### Crystals that contain nickel: calculated density and mean nearest-neighbour distance

The table lists the density and mean nearest-neighbour distance of 6 crystals that contain nickel, calculated with PET-OMat-S+D3(BJ) in UPET. The column for mean atomic mass is derived from the formula alone.

```
crystal,structure,density (g/cm³),mean atomic mass (u),mean nearest-neighbour distance (Å)
K4MgNi3F12,Im-3m,3.7,29.2,2.1795
NiO2,P-3m1,5.0,30.2,1.8678
NiPS3,C2/m,3.5,37.2,2.1160
Ti2AlNi2P,R3m,5.3,45.2,2.3648
RbNiCl3,P6_3/mmc,3.5,50.1,2.6043
HfNiSi,half-Heusler,9.4,88.4,2.4745
```

Where the mean atomic mass is higher, the mean nearest-neighbour distance is usually larger too. Compare NiO2 and K4MgNi3F12: the mean atomic mass is 30.2 u for NiO2 and 29.2 u for K4MgNi3F12, yet the mean nearest-neighbour distance of NiO2, 1.8678 Å, is smaller than that of K4MgNi3F12, 2.1795 Å. The largest mean nearest-neighbour distance in the table belongs to RbNiCl3 (2.6043 Å), the smallest to NiO2 (1.8678 Å).